For 20 films that contain boron, the mean nearest-neighbour distance and surface energy were calculated with SevenNet-0, using SevenNet, and are collected in the following table.

\begin{tabular}{lrrrr}
\hline
crystal & crystal structure & film & mean nearest-neighbour distance (Å) & surface energy (J/m²) \\
\hline
AlB2SbP2(11-20) & P3m1 & 5.4 Å & 2.031 & 0.498 \\
Co2B(101) & I4/mcm & 8.1 Å & 2.069 & 2.285 \\
CrB(110) & I4\_1/amd & 6.1 Å & 1.945 & 2.925 \\
GaBAs2(11-20) & R3m & 7.4 Å & 2.161 & 0.297 \\
CrMoB2(110) & I4\_1md & 5.4 Å & 2.005 & 2.628 \\
VFeB2(010) & Amm2 & 9.0 Å & 1.947 & 2.849 \\
NiPdB(100) & Pmn2\_1 & 7.7 Å & 1.983 & 1.828 \\
ScBN2(001) & C2/m & 9.8 Å & 1.634 & 0.743 \\
NbBO4(110) & I4\_1/amd & 8.9 Å & 1.580 & 1.214 \\
W2B(101) & I4/mcm & 9.0 Å & 2.190 & 3.363 \\
CoB(100) & Pnma & 10.3 Å & 1.951 & 2.483 \\
ReWB(110) & Fmmm & 8.1 Å & 2.189 & 2.501 \\
ZrB2(10-11) & P6/mmm & 10.8 Å & 2.019 & 2.243 \\
AlB2(11-20) & P6/mmm & 4.5 Å & 1.907 & 1.639 \\
FeB(001) & Pnma & 5.9 Å & 1.908 & 2.579 \\
FeCoNi2B2(110) & Fmm2 & 3.6 Å & 1.977 & 2.333 \\
MgB2(11-20) & P6/mmm & 10.6 Å & 1.957 & 2.235 \\
ThB12(001) & Fm-3m & 11.3 Å & 1.769 & 2.022 \\
ZrCoBC(100) & P4/nmm & 8.4 Å & 1.838 & 2.248 \\
BN(11-20) & wurtzite & 10.2 Å & 1.517 & 2.414 \\
\hline
\end{tabular}

The surface energy is highest for W2B(101) (3.363 J/m²) and lowest for GaBAs2(11-20) (0.297 J/m²). No clear tendency is found when the surface energy is compared with the mean nearest-neighbour distance in this set.